For 18 crystals of space group P3m1, the transverse speed of sound and elastic constant C12 were calculated with PET-OMat-S in UPET 0.3.1 and collected in the table below. Mean atomic masses were taken from the formulas, not from the calculations.

| crystal | transverse speed of sound (km/s) | C12 (GPa) | mean atomic mass (u) |
|---|---|---|---|
| InCuSn | 0.884 | 44.7 | 99.03 |
| TiInAs2 | 1.284 | 53.2 | 78.13 |
| Hg6Te3Se2S | 1.345 | 26.2 | 148.03 |
| MgHg5Te3Se3 | 1.369 | 30.4 | 137.25 |
| GePb3C2 | 1.487 | 31.2 | 119.71 |
| InNiAgPd | 1.643 | 85.2 | 96.95 |
| Cd3TeS2 | 1.679 | 33.3 | 88.16 |
| In2CoNi2 | 1.745 | 107.0 | 81.19 |
| MgCd7Se8 | 1.765 | 37.5 | 90.18 |
| AlCu7Ag8 | 1.858 | 93.6 | 83.42 |
| Ta2NbVSi2 | 1.988 | 115.0 | 93.65 |
| Zn3Cd2CuO6 | 2.176 | 88.2 | 48.38 |
| Hf3NbFe8 | 2.413 | 56.9 | 89.59 |
| ScAlP2 | 2.519 | 48.1 | 33.47 |
| Al3CuPt | 2.991 | 84.6 | 67.91 |
| Mn2Fe3Co | 3.593 | 93.8 | 56.06 |
| Y3Sc2GaN6 | 3.832 | 117.8 | 42.53 |
| MoSiN2 | 4.542 | 223.7 | 38.01 |

- The elastic constant C12 ranged from 26.2 GPa for Hg6Te3Se2S to 223.7 GPa for MoSiN2.
- A higher transverse speed of sound tended to go with a higher elastic constant C12 in this table.
- Not every pair followed it. ScAlP2 had a higher transverse speed of sound than In2CoNi2 (2.519 km/s against 1.745 km/s), but an elastic constant C12 of 48.1 GPa, which was lower than the 107.0 GPa of In2CoNi2.
- Cd3TeS2 compared with TiInAs2 is an exception too. Although the transverse speed of sound of Cd3TeS2 is higher (1.679 km/s against 1.284 km/s), its elastic constant C12 is lower: 33.3 GPa against 53.2 GPa.